# Table of crystals of three elements with their effective hole mass and band gap

The table lists the effective hole mass and band gap of 12 crystals of three elements, calculated with r2SCAN in Quantum ESPRESSO 7.5. We use crystal structures that PBEsol relaxed beforehand.

```
crystal  structure  hole mass (mₑ)  band gap (eV)
BaPO3       P2_1/c           3.026          5.761
NaIO3        P2_13           3.746          4.164
ZrHfO4          Pc           1.828          4.514
La2ZnO4     I4/mmm           0.698          0.928
MgAl2C2      P-3m1           0.601          2.066
TaAlC2      P6_3mc           0.699          0.753
Y2Si2O7     P2_1/m           4.150          5.886
LiNbCl6        R-3           1.552          2.465
NaCaP        P-62m           0.532          1.738
CdCO3         R-3c           1.657          3.252
ZnCO3         R-3c           1.684          4.415
LiTaO3         R-3           1.718          4.619
```

- The effective hole mass ranges from 0.532 mₑ for NaCaP to 4.150 mₑ for Y2Si2O7.
- As a rule, the effective hole mass is larger where the band gap is larger.
- LiTaO3 runs against this tendency: its band gap is larger than that of NaIO3 (4.619 eV against 4.164 eV), yet its effective hole mass is smaller (1.718 mₑ against 3.746 mₑ).
- The comparison of MgAl2C2 with TaAlC2 shows the same kind of departure. With 2.066 eV against 0.753 eV, MgAl2C2 has the larger band gap, but its effective hole mass of 0.601 mₑ is smaller than that of TaAlC2, which is 0.699 mₑ.
- If we average over the 8 crystals that contain oxygen, we obtain an effective hole mass of 2.313 mₑ. The remaining crystals give 0.846 mₑ.